Listed below are the Young's modulus and minimum optical phonon frequency of 11 crystals that contain vanadium. None of the values is taken from experiment: each was calculated with SevenNet-0, with SevenNet 0.13.0 used for the runs.

```
crystal            Young's modulus (GPa)  min. optical phonon at Γ (cm⁻¹)
ThVB4 (Cmmm)                       218.4                             80.5
NbVC (P2_1/m)                      183.2                            154.5
Hf2VRu3Si3 (Amm2)                  127.9                             85.3
La2NbVO8 (I-4)                      92.1                             93.5
V5Au (Cmmm)                         87.8                             66.1
V2C (Fd-3m)                        199.8                            160.7
TaVCN (R-3m)                       164.1                             44.1
Hf3V2N5 (R-3m)                     194.9                             62.2
Hf2TiVO8 (P2/m)                    227.0                           −144.8
V3Sb7 (Im-3m)                       54.0                             36.8
Li2VInO4 (P2/m)                     96.6                             69.0
```

If the crystals are sorted by Young's modulus, the values of minimum optical phonon frequency show no recognisable trend. At one end of the range lies V2C, whose minimum optical phonon frequency of 160.7 cm⁻¹ is the highest in the table. At the other end lies Hf2TiVO8, with −144.8 cm⁻¹. Each negative frequency in the table is taken to represent an imaginary mode, and it follows that the structure is not stable in this form.